**Calculated maximum gap near the Fermi level and maximum atomic spin moment for point defects in crystals that contain oxygen**

The table lists 14 point defects in crystals that contain oxygen with their maximum gap near the Fermi level and maximum atomic spin moment. Every value comes from my PW91 calculations in VASP. All structures had been relaxed with PBEsol first, and I used them as they were.

```
crystal    crystal structure                                      defect  max. gap near the Fermi level (eV)  max. spin moment of an atom (μB)
CaCO3                   R-3c                                      25% Al                                 4.1                               0.3
BaZrP2O8               P-3m1                  Ge-doped, cell of 36 atoms                                 4.1                               0.4
ZrHfGe2O8                I-4                  Ga-doped, cell of 24 atoms                                 4.1                               0.1
Hf2SiGeO8                I-4  Hf vacancy (site 2 of 2), cell of 23 atoms                                 3.8                               0.6
NaH3SO5                   Cc                                        5% N                                 3.6                               0.6
Mg3Zn2O5                R-3m                Zn vacancy, cell of 39 atoms                                 3.0                               0.2
MgSnO3                   R-3                  In-doped, cell of 40 atoms                                 2.7                               0.1
YNbO4                   P2_1                  Sr-doped, cell of 24 atoms                                 2.5                               0.2
ZrHfTi2O8                 Pm                  Sb-doped, cell of 24 atoms                                 2.0                               0.2
ScAlIn2O6              P-6m2                Sc vacancy, cell of 39 atoms                                 1.8                               0.5
GeO2                  P3_221                Ge vacancy, cell of 26 atoms                                 1.8                               0.8
BaSrTi2O6               P4mm  Ti vacancy (site 1 of 2), cell of 29 atoms                                 1.7                               0.5
Y2TaNbO8                  P1                   P-doped, cell of 24 atoms                                 1.0                               0.2
Mg2ZnCdO4               P3m1  Mg vacancy (site 2 of 2), cell of 31 atoms                                 1.0                               0.4
```

There is no pattern I can make out linking maximum atomic spin moment to maximum gap near the Fermi level for these crystals.